We calculated the minimum direct gaps of 12 crystals that contain bromine. The method was PBE+D3(BJ), and the program was VASP 6.6.1. The column for mean atomic mass needs no calculation. The formula of each crystal determines it.

```
crystal	structure	minimum direct gap (eV)	mean atomic mass (u)
VSbBr8	P2	0.3	81.2
Sn2BrN	Pmn2_1	0.4	82.8
ScVAs2Br2	Pm	0.6	67.6
ScNbP2Br2	Pm	0.9	59.9
NaBiAsBr	R3m	1.0	96.7
NbSeSBr2	P-1	1.3	72.7
NaLiNb2Br12	Pc	1.5	73.4
Lu2PBrCl2	P2/m	2.0	88.6
CdHgBr2Cl2	P2_1/m	2.1	90.6
BiBr3	P-3	2.8	112.2
RbKBr2O8	R3m	2.8	34.4
KBr	CsCl type	4.4	59.5
```

Of all crystals listed, KBr has the largest minimum direct gap (4.4 eV). VSbBr8 has the smallest minimum direct gap (0.3 eV). The data give no sign of a systematic connection between mean atomic mass and minimum direct gap. ScNbP2Br2 and KBr have nearly the same mean atomic mass, at 59.9 u and 59.5 u. Their minimum direct gaps differ clearly, at 0.9 eV and 4.4 eV.